Calculated values of Fermi velocity, density of states near the Fermi level and density for crystals that contain nitrogen

The table below gives the Fermi velocity, density of states near the Fermi level and density for 7 crystals that contain nitrogen. All values were obtained from r2SCAN+D3(BJ) calculations carried out in GPAW 26.7.0.

| crystal | structure | mean Fermi velocity (×10⁵ m/s) | DOS within 0.2 eV of the Fermi level (states/eV per atom) | density (g/cm³) |
|---|---|---|---|---|
| Ba2N | R-3m | 3.1 | 0.52 | 4.53 |
| Mo2N | R-3m | 4.1 | 0.53 | 9.63 |
| Sr2N | R-3m | 5.1 | 0.29 | 3.58 |
| Ca2N | R-3m | 5.1 | 0.27 | 2.21 |
| AgSe2N | Imm2 | 5.2 | 0.42 | 5.81 |
| ZnSiN2 | P-6m2 | 5.2 | 0.25 | 4.43 |
| BN | WC type | 9.2 | 0.20 | 3.54 |

With a density of 9.63 g/cm³, Mo2N stands at the upper end of the range, while Ca2N, at 2.21 g/cm³, marks the lower end. The density of states near the Fermi level and the density are positively correlated: where the density of states near the Fermi level is higher, the density is usually higher too. For Ba2N and AgSe2N the trend is reversed: Ba2N has the higher density of states near the Fermi level of the two (0.52 states/eV per atom against 0.42 states/eV per atom), while its density is lower (4.53 g/cm³ against 5.81 g/cm³). The density of states near the Fermi level of Ba2N (0.52 states/eV per atom) is close to that of Mo2N (0.53 states/eV per atom), while the density of Ba2N (4.53 g/cm³) departs clearly from that of Mo2N (9.63 g/cm³). Each step down the group in the series Ca2N 2.21 g/cm³, Sr2N 3.58 g/cm³, Ba2N 4.53 g/cm³ is accompanied by an increase in the density.